Computed maximum shift of a host atom and outward shift of the neighbours for a set of point defects in crystals that contain silicon

For 12 point defects in crystals that contain silicon, the table reports maximum shift of a host atom and outward shift of the neighbours as obtained from calculations with GFN1-xTB. These calculations were carried out in tblite.

| crystal | crystal structure | defect | max. shift of a host atom (Å) | mean outward shift of neighbours (Å) |
|---|---|---|---|---|
| Si5Sn3 | R3m | Si vacancy (site 3 of 5), cell of 31 atoms | 0.83 | 0.4 |
| SiGe2C3 | Cm | Si-on-C antisite (site 3 of 3), cell of 36 atoms | 0.29 | 0.3 |
| Si7Sn | P-4m2 | Sn-on-Si antisite (site 1 of 4), cell of 32 atoms | 0.28 | 0.2 |
| SiGeSn2 | P-4m2 | Sn-on-Ge antisite, +0.5% biaxial strain in the (001) plane, cell of 32 atoms | 0.15 | 0.1 |
| SiGe5Sn2 | P3m1 | Ge-on-Si antisite, cell of 32 atoms | 0.03 | 0.0 |
| SiGe7 | Amm2 | Ge-on-Si antisite, cell of 32 atoms | 0.03 | 0.0 |
| Si2Ge3Sn | P3m1 | Si-on-Ge antisite (next to 4 Si), cell of 24 atoms | 0.05 | 0.0 |
| Si3Ge3SnC | R3m | Ge vacancy (site 3 of 3), cell of 31 atoms | 0.37 | -0.1 |
| Si5Ge4Sn | Imm2 | Si-on-Sn antisite, cell of 50 atoms | 0.19 | -0.2 |
| Si3Sn | P-4m2 | Si-on-Sn antisite, +1.6% biaxial strain in the (001) plane, cell of 32 atoms | 0.20 | -0.2 |
| SiGe2Sn | Pmm2 | Si vacancy, cell of 31 atoms | 0.59 | -0.4 |
| Si4Ge5Sn | R3m | Ge vacancy (site 2 of 5), cell of 29 atoms | 2.30 | -0.6 |

Of the crystals listed, the Si vacancy in Si5Sn3 has the largest outward shift of the neighbours, at 0.4 Å. The smallest outward shift of the neighbours belongs to the Ge vacancy in Si4Ge5Sn, at -0.6 Å. The maximum shift of a host atom and the outward shift of the neighbours do not appear to be related in any clear way in these data.